The table below lists the band gaps of 13 crystals of four elements, calculated with HSE06@PBE in GPAW. All calculations start from geometries relaxed with r2SCAN. The mean atomic mass listed in the table is not a calculated result. It follows directly from the chemical formula.

| crystal | structure | mean atomic mass (u) | band gap (eV) |
|---|---|---|---|
| YZrNO2 | Pmma | 45 | 2.19 |
| Mg2SiSnN4 | C2 | 31 | 3.45 |
| Na4ZnCdS4 | I222 | 40 | 3.05 |
| NaLiB2C2 | P-6m2 | 13 | 1.76 |
| La2LuInO6 | R3 | 66 | 5.02 |
| Si3Ge2SnN8 | C2 | 33 | 3.79 |
| CsRbZrF6 | P-3m1 | 47 | 9.53 |
| Cd2SiH2O5 | Imm2 | 33 | 3.91 |
| Zn2PHS5 | P-1 | 36 | 3.31 |
| Ag2GePbS4 | Ama2 | 78 | 2.33 |
| Al4In2As3P3 | Cm | 55 | 2.13 |
| K2PO3F | Pnma | 25 | 6.47 |
| LaAl2Bi5O12 | Cm | 71 | 3.60 |

CsRbZrF6 shows the largest band gap, 9.53 eV, whereas NaLiB2C2 shows the smallest, 1.76 eV. No clear relation between the mean atomic mass and the band gap is apparent in this table.